Films with (010) faces that contain sulfur and their ionisation energy and minimum direct gap

The table below lists the ionisation energy and minimum direct gap of 6 films with (010) faces that contain sulfur, all calculated with PBE0@PBE in GPAW. The crystal structures were relaxed beforehand with LDA.

| crystal | crystal structure | film | ionisation energy (eV) | minimum direct gap (eV) |
|---|---|---|---|---|
| Ga2S3(010) | Cc | 6.3 Å | 7.468 | 3.78 |
| ZnCd2Te2S(010) | Imm2 | 8.6 Å | 5.932 | 2.53 |
| MgZn2TeS2(010) | – | 12 Å, Te at the surface | 5.402 | 2.78 |
| ZnCdHgS3(010) | Imm2 | 7.9 Å | 6.737 | 3.01 |
| MgZn2S3(010) | – | 12 Å, S at the surface | 7.167 | 4.62 |
| MgZn2SeS2(010) | – | 12 Å, Se at the surface | 6.710 | 4.06 |

The minimum direct gap spans from 2.53 eV for ZnCd2Te2S(010) up to 4.62 eV for MgZn2S3(010). As a rule, though not a strict one, the crystals with a higher ionisation energy are also those with a larger minimum direct gap.

The tendency does not always hold. For Ga2S3(010) the ionisation energy is 7.468 eV, for MgZn2S3(010) it is 7.167 eV. The minimum direct gap of Ga2S3(010) is 3.78 eV, which is smaller than the 4.62 eV of MgZn2S3(010). The 3 crystals that contain magnesium have a mean minimum direct gap of 3.82 eV, the others one of 3.11 eV.